The table lists the calculated elastic constant C11 and Young's modulus of 7 crystals of two elements. All values were obtained with PBEsol in the unnamed plane-wave code.

| crystal | structure | C11 (GPa) | Young's modulus (GPa) |
|---|---|---|---|
| AlAu | R-3m | 113 | 60.70 |
| Y2Se3 | P-3m1 | 79 | 40.58 |
| Si7Sn3 | R3m | 125 | 103.31 |
| V2Co | I4/mcm | 325 | 193.51 |
| Ge3C5 | P-43m | 405 | 429.37 |
| Nb3W5 | R32 | 357 | 209.93 |
| CuIr2 | I4/mcm | 338 | 153.02 |

The Young's modulus and the elastic constant C11 tend to rise together: where the Young's modulus is higher, the elastic constant C11 is mostly higher as well. V2Co and CuIr2 depart from this tendency. The Young's modulus of V2Co is higher (193.51 GPa against 153.02 GPa), but its elastic constant C11 is lower (325 GPa against 338 GPa).